Computed Fermi velocity, c-axis Drude plasma energy, basal-plane product of resistivity and mean free path and electron–phonon coupling constant of crystals of space group P4/mmm that contain niobium

For 11 crystals of space group P4/mmm that contain niobium, the Fermi velocity, c-axis Drude plasma energy, basal-plane product of resistivity and mean free path and electron–phonon coupling constant were calculated with PBEsol, using the unnamed code, and are given in the following table.

| crystal | mean Fermi velocity (×10⁵ m/s) | c-axis Drude plasma energy (eV) | basal-plane product of resistivity and mean free path (×10⁻¹⁶ Ω m²) | electron–phonon coupling λ |
|---|---|---|---|---|
| Ta3Nb | 5.20 | 8.882 | 4.27 | 1.01 |
| TaNb3 | 4.86 | 8.806 | 4.24 | 1.20 |
| NbIrRu2 | 4.84 | 7.503 | 5.74 | 0.55 |
| NbW3 | 7.89 | 7.389 | 9.11 | 0.21 |
| HfNbC2 | 7.07 | 6.470 | 10.59 | 0.61 |
| ZrNbC2 | 6.70 | 6.243 | 10.61 | 0.63 |
| MgNbPt2 | 6.05 | 5.562 | 12.66 | 0.23 |
| HfNbGe2 | 4.03 | 4.758 | 14.07 | 0.98 |
| HfNbSi2 | 3.99 | 4.721 | 12.54 | 0.98 |
| NbPtRh2 | 3.80 | 4.632 | 9.50 | 0.33 |
| Nb2RuMo | 4.04 | 4.209 | 14.26 | 0.25 |

Crystals with a higher c-axis Drude plasma energy tend to have a smaller basal-plane product of resistivity and mean free path. An exception is MgNbPt2 compared with NbPtRh2. Although MgNbPt2 has the higher c-axis Drude plasma energy, 5.562 eV against 4.632 eV, its basal-plane product of resistivity and mean free path of 12.66 ×10⁻¹⁶ Ω m² is larger than the 9.50 ×10⁻¹⁶ Ω m² of NbPtRh2. Along HfNbC2 6.470 eV, HfNbSi2 4.721 eV, HfNbGe2 4.758 eV, where only one element changes by descending one group of the periodic table, the c-axis Drude plasma energy neither rises nor falls consistently. The highest c-axis Drude plasma energy in the table belongs to Ta3Nb, with 8.882 eV, and the lowest to Nb2RuMo, with 4.209 eV.